### Calculated minimum optical phonon frequency and bulk modulus: crystals that contain silver

Each row holds one of 6 crystals that contain silver. The columns give minimum optical phonon frequency and bulk modulus. The values come from calculations with PET-OMAD-S+D3(BJ) in UPET.

```
crystal             min. optical phonon at Γ (cm⁻¹)  bulk modulus (GPa)
YAgSe2 (P3m1)                                 70.33                65.6
Li5AgCl6 (C2/m)                               57.49                42.8
InAgW2O8 (P2)                                 74.87               138.1
InCd2AgSe4 (I-42m)                            30.07                56.8
AlAgSi2N4 (I-4)                              121.46               220.6
Rb2LuAgI6 (Fm-3m)                            −40.39                23.7
```

At 121.46 cm⁻¹, AlAgSi2N4 has the highest minimum optical phonon frequency in the table. At the other end stands Rb2LuAgI6, with −40.39 cm⁻¹. Crystals with a higher bulk modulus mostly have a higher minimum optical phonon frequency as well. The rule has exceptions. One exception is InCd2AgSe4. Its bulk modulus of 56.8 GPa exceeds the 42.8 GPa of Li5AgCl6. Its minimum optical phonon frequency, 30.07 cm⁻¹, is nevertheless lower than the 57.49 cm⁻¹ of Li5AgCl6. The table gives imaginary phonon frequencies with a negative sign. Any such entry indicates that this form of the structure is unstable.